### The ionisation energy, surface energy and band gap of films that contain magnesium

For 12 films that contain magnesium, the ionisation energy, surface energy and band gap were calculated with PBEsol, using the unnamed code. The results are collected in the table that follows.

```
crystal             crystal structure    film  ionisation energy (eV)  surface energy (J/m²)  band gap (eV)
Mg2CdHgTe4(11-20)                P3m1  11.4 Å                     5.4                   0.26          1.435
Mg2Zn3TeSe4(11-20)                R3m   6.2 Å                     5.7                   0.38          2.141
MgZn4S5(100)                     Imm2   7.6 Å                     6.1                   0.53          2.630
MgHfIn2O6(11-20)                P-3m1   3.5 Å                     6.2                   0.61          2.120
MgH2(100)                      rutile   6.7 Å                     5.8                   0.65          2.977
BaMg2As2(11-20)                 P-3m1   8.9 Å                     4.1                   0.74          1.246
MgVO3(010)                       Cmcm   5.1 Å                     4.3                   0.82          0.753
MgZnCdO3(010)                      Cm   6.6 Å                     5.7                   1.04          1.442
Mg2SbN3(100)                   Cmc2_1  15.4 Å                     4.9                   1.33          1.484
Mg5Zn2O7(001)                    C2/m  13.2 Å                     4.5                   1.48          2.025
Mg3N2(11-20)                     R-3c   8.1 Å                     3.0                   1.62          0.438
MgTaNbO6(001)                 P-42_1m   9.2 Å                     7.6                   2.04          1.832
```

Among these crystals, MgH2(100) has the largest band gap, at 2.977 eV, and Mg3N2(11-20) the smallest, at 0.438 eV. A larger band gap usually goes along with a higher ionisation energy, although the pattern is not strict. The trend fails for Mg2Zn3TeSe4(11-20) against MgTaNbO6(001): Mg2Zn3TeSe4(11-20) leads in band gap (2.141 eV against 1.832 eV), but its ionisation energy is lower (5.7 eV against 7.6 eV).